Elastic constant C11 and Young's modulus for crystals of space group R3m that contain sulfur

Given below: elastic constant C11 and Young's modulus of 10 crystals of space group R3m that contain sulfur. All values were calculated with SevenNet-0, using SevenNet.

| crystal | C11 (GPa) | Young's modulus (GPa) |
|---|---|---|
| CdHgTeS | 49.07 | 25.40 |
| MoSn3TeS7 | 45.97 | 35.01 |
| Mg2Hg3SeS4 | 65.71 | 36.19 |
| AlGa3Cd4As4S4 | 73.70 | 44.84 |
| CdPbSeS | 75.37 | 45.94 |
| Mg2SeS | 77.84 | 48.06 |
| MgMnS2 | 81.34 | 51.26 |
| NaGdSeS | 77.20 | 52.36 |
| Mg4CdS5 | 87.36 | 54.91 |
| MgPbSeS | 83.73 | 66.77 |

Crystals with a higher Young's modulus mostly have a higher elastic constant C11 as well. This does not hold for MoSn3TeS7 and CdHgTeS. The Young's modulus of MoSn3TeS7, 35.01 GPa, exceeds the 25.40 GPa of CdHgTeS, but the elastic constant C11 of MoSn3TeS7 is lower: 45.97 GPa against 49.07 GPa. Mean Young's modulus: 51.44 GPa for the 5 crystals that contain magnesium, 40.71 GPa for the rest. Of all entries, MgPbSeS has the highest Young's modulus and CdHgTeS the lowest: 66.77 GPa and 25.40 GPa.